## A table of elastic constant C44, transverse speed of sound and density for crystals of space group P4/mmm

The table below lists the elastic constant C44, transverse speed of sound and density of 9 crystals of space group P4/mmm, all calculated with MACE-MPA-0 in MACE.

```
crystal,C44 (GPa),transverse speed of sound (km/s),density (g/cm³)
Mg5HgO6,68.47,3.57,5.32
Ba2NbGaO6,87.11,3.54,6.38
Y2ZnRh,32.15,2.26,6.67
TiAlBi2O6,92.97,3.06,8.31
Fe2NiCuPt4,107.33,2.34,15.17
Y2ScAlO6,87.53,4.59,4.93
AlInNi2,85.36,2.47,7.74
MnCuHg2,36.21,1.30,12.22
Al2NiCu,92.75,2.95,5.86
```

No crystal here goes above the density of Fe2NiCuPt4, which is 15.17 g/cm³, or below that of Y2ScAlO6, which is 4.93 g/cm³. On the whole, crystals with a higher density have a lower transverse speed of sound, though not every pair follows this. TiAlBi2O6 goes against this: its density is higher than that of Y2ZnRh (8.31 g/cm³ against 6.67 g/cm³), yet its transverse speed of sound is higher (3.06 km/s against 2.26 km/s).